### Crystals of two elements: calculated band gaps

The table lists the band gaps of 7 crystals of two elements, calculated with PW91+SOC in FLEUR. The crystal structures had been relaxed beforehand with PBEsol. The column of mean atomic mass is derived from the chemical formula alone.

```
crystal  structure  band gap (eV)  mean atomic mass (u)
AgI      rock salt            0.2                117.39
PtSi          Pnma            0.0                111.58
AgBr     rock salt            0.6                 93.89
AgCl     rock salt            0.8                 71.66
AgF      rock salt            0.0                 63.43
SnO2        rutile            1.0                 50.24
CaS      rock salt            2.3                 36.07
```

Crystals with a higher mean atomic mass tend to have a smaller band gap, though not without exceptions. An exception is seen for AgBr and AgF: AgBr has the higher mean atomic mass of the two (93.89 u against 63.43 u), yet its band gap is larger (0.6 eV against 0.0 eV). The 4 crystals that contain silver have a mean band gap of 0.4 eV, the others one of 1.1 eV.